This table contains calculated values of the surface energy and mean nearest-neighbour distance for 9 films that contain oxygen. The calculations were made with SevenNet-l3i5 in SevenNet.

```
crystal,crystal structure,film,surface energy (J/m²),mean nearest-neighbour distance (Å)
Sc6In2O(111),Fm-3m,20.5 Å,0.90,2.428
BaSrTiO4(100),I4mm,5.9 Å,1.01,2.154
In2CO(11-20),R3m,3.7 Å,0.87,2.099
MgSnO3(0001),R-3,18.8 Å,0.84,2.040
Li2NbBiO6(11-20),R-3,10.5 Å,0.80,1.972
MgHf2O5(001),Cmcm,10.4 Å,1.58,1.969
NbNO(001),P2_1/c,7.6 Å,1.09,1.935
ZrTiO4(001),P2/c,5.1 Å,0.89,1.913
CuO(101),P4_2/mmc,5.0 Å,0.50,1.839
```

For these crystals, the surface energy shows no clear dependence on the mean nearest-neighbour distance.